# Crystals that contain tellurium: Poisson's ratio, Young's modulus, bulk modulus and Debye temperature

For 13 crystals that contain tellurium, the Poisson's ratio, Young's modulus, bulk modulus and Debye temperature were calculated in UPET with PET-MAD-S 1.6. The results are tabulated here.

| crystal | Poisson's ratio | Young's modulus (GPa) | bulk modulus (GPa) | elastic Debye temperature (K) |
|---|---|---|---|---|
| AlGaTe3 (C2/m) | 0.30 | 56.26 | 47.6 | 214.8 |
| Mg4TeSe2S (I-42m) | 0.33 | 46.72 | 46.6 | 261.0 |
| Al2HgTe4 (I-4) | 0.26 | 44.41 | 30.4 | 184.8 |
| Mg3ZnTe3Se (R3m) | 0.33 | 40.05 | 40.4 | 204.9 |
| Hg3PtTeSe3 (P4/mmm) | 0.36 | 55.77 | 65.5 | 165.3 |
| Be6Te5S (Cm) | 0.21 | 104.21 | 60.9 | 358.0 |
| NaLiGa2Te4 (I-4) | 0.33 | 27.39 | 26.9 | 160.9 |
| MgTe (rock salt) | 0.22 | 76.97 | 45.2 | 284.6 |
| Cs2Na2TeS (P4mm) | 0.27 | 25.75 | 18.4 | 167.0 |
| Pd4Bi4TeSe3 (R3) | 0.34 | 73.09 | 77.0 | 197.1 |
| NaAlTe2 (I-42d) | 0.35 | 21.46 | 23.8 | 150.8 |
| Zn2TeS (P3m1) | 0.29 | 72.47 | 58.1 | 272.6 |
| CdPbTe2 (R-3m) | 0.32 | 46.83 | 43.4 | 161.6 |

A higher Young's modulus mostly goes with a higher bulk modulus in this table. MgTe has a higher Young's modulus than Hg3PtTeSe3 (76.97 GPa against 55.77 GPa). Its bulk modulus is nevertheless lower: 45.2 GPa against 65.5 GPa.